Computed bulk modulus, lattice parameter c and electronic permittivity of crystals of space group Cmc2_1 that contain sulfur

Calculations with PBEsol in VASP provided the bulk modulus, lattice parameter c and electronic permittivity of the 8 crystals of space group Cmc2_1 that contain sulfur collected in the following table.

| crystal | bulk modulus (GPa) | c (Å) | electronic relative permittivity |
|---|---|---|---|
| Mg3Se2S | 51.2 | 6.65 | 4.5 |
| Li2S3 | 28.5 | 7.04 | 5.9 |
| Cs2S3 | 13.1 | 7.96 | 4.1 |
| RbNaS3 | 18.0 | 8.39 | 4.1 |
| CsKS3 | 16.6 | 7.67 | 4.2 |
| RbKS3 | 17.6 | 7.48 | 4.2 |
| Mg2CdSeS2 | 55.8 | 6.65 | 5.0 |
| CsRbS3 | 15.3 | 7.80 | 4.1 |

Crystals with a higher electronic permittivity generally have a smaller lattice parameter c, although the relation is not strict. Li2S3 and Mg3Se2S do not follow the tendency. The electronic permittivity is 5.9 for Li2S3 and 4.5 for Mg3Se2S, so higher for Li2S3, while the lattice parameter c of Li2S3 (7.04 Å) is larger than that of Mg3Se2S (6.65 Å). A comparison of averages gives a mean electronic permittivity of 4.1 for the 3 crystals that contain rubidium, against 4.7 for all other entries.